This table collects vdW-DF-C09 results for the lattice parameter a, formation energy and density of 9 crystals with the fluorite structure. I performed the calculations with SIESTA.

```
crystal  a (Å)  formation energy (eV/atom)  density (g/cm³)
HfO2     5.043                     -3.7772           10.901
PtSi2    5.816                     -0.4023            8.484
NiCu2    5.396                      0.5962            7.853
SnO2     5.138                     -1.6295            7.378
ZrO2     5.077                     -3.7343            6.253
PdSi2    5.811                     -0.1830            5.503
TiO2     4.789                     -3.1696            4.831
NiSi2    5.427                     -0.3699            4.774
CaSi2    6.573                      0.3566            2.251
```

In general, the formation energy is higher where the lattice parameter a is larger, although the trend is not strict. An exception is found for PtSi2 and NiCu2: the lattice parameter a of PtSi2 is larger (5.816 Å against 5.396 Å), yet its formation energy is lower (-0.4023 eV/atom against 0.5962 eV/atom).